## A table of effective electron mass, density and mean nearest-neighbour distance for crystals that contain oxygen

The effective electron mass, density and mean nearest-neighbour distance given below for 11 crystals that contain oxygen come from calculations with PBEsol in SIESTA 5.4.2.

```
crystal,electron mass (mₑ),density (g/cm³),mean nearest-neighbour distance (Å)
Sr2HfSnO6 (I4/m),0.378,7.005,2.17
MoPbO4 (I4_1/a),0.936,6.834,1.92
LaYTa2O8 (P2),1.628,7.742,1.99
Zr3HfO8 (Cm),2.314,5.480,2.00
SrBi2O6 (P-31m),0.328,6.804,2.20
Al2SiGeO7 (Cm),0.434,3.806,1.72
La2YScO6 (Amm2),0.934,5.691,2.20
TaAlN2O (C2/m),0.461,7.146,1.92
SrLaInO4 (I4mm),0.375,6.289,2.17
GePbO2 (Cmc2_1),0.265,8.130,2.03
LiYO2 (I4_1/amd),0.462,4.225,2.23
```

We see no clear connection between the density and the effective electron mass among these crystals. The highest density in the table belongs to GePbO2, at 8.130 g/cm³, while Al2SiGeO7 has the lowest, at 3.806 g/cm³. Some of these crystals exist only on paper, and calculations like these do not show which of them can be made.